**Table of calculated defect formation energy, outward shift of the neighbours, maximum shift of a host atom and gap between filled and empty levels: point defects in crystals that contain indium**

For 6 point defects in crystals that contain indium, the defect formation energy, outward shift of the neighbours, maximum shift of a host atom and gap between filled and empty levels were calculated with r2SCAN using the unnamed code, and the results are given in the table.

```
crystal      crystal structure                                                                defect  defect formation energy (eV)  mean outward shift of neighbours (Å)  max. shift of a host atom (Å)  gap between filled and empty levels (eV)
AlInBiAs                    Pm                     Bi-on-In antisite (site 1 of 2), cell of 32 atoms                         1.060                                   0.2                           0.30                                     0.274
GaInAs2                   Amm2                     Ga-on-In antisite (site 3 of 3), cell of 32 atoms                        -0.086                                  -0.1                           0.15                                     0.293
Sc2InN3                  P-3m1  Sc vacancy, +3% biaxial strain in the (0001) plane, cell of 23 atoms                        10.014                                   0.1                           0.15                                     0.000
AlIn2N3                     Cm                             N vacancy (site 4 of 6), cell of 23 atoms                         1.668                                  -0.1                           0.16                                     0.000
Ga2In4As3P3                 Cm                     Ga-on-In antisite (site 3 of 4), cell of 36 atoms                        -0.206                                  -0.1                           0.15                                     0.644
Ga2In3As5                  R3m                            As vacancy (site 4 of 5), cell of 39 atoms                         2.896                                  -0.1                           0.77                                     0.000
```

In most cases, the gap between filled and empty levels is smaller where the defect formation energy is higher.

Neutral defects are assumed throughout, and atoms added or removed are taken from or given to the pure elements.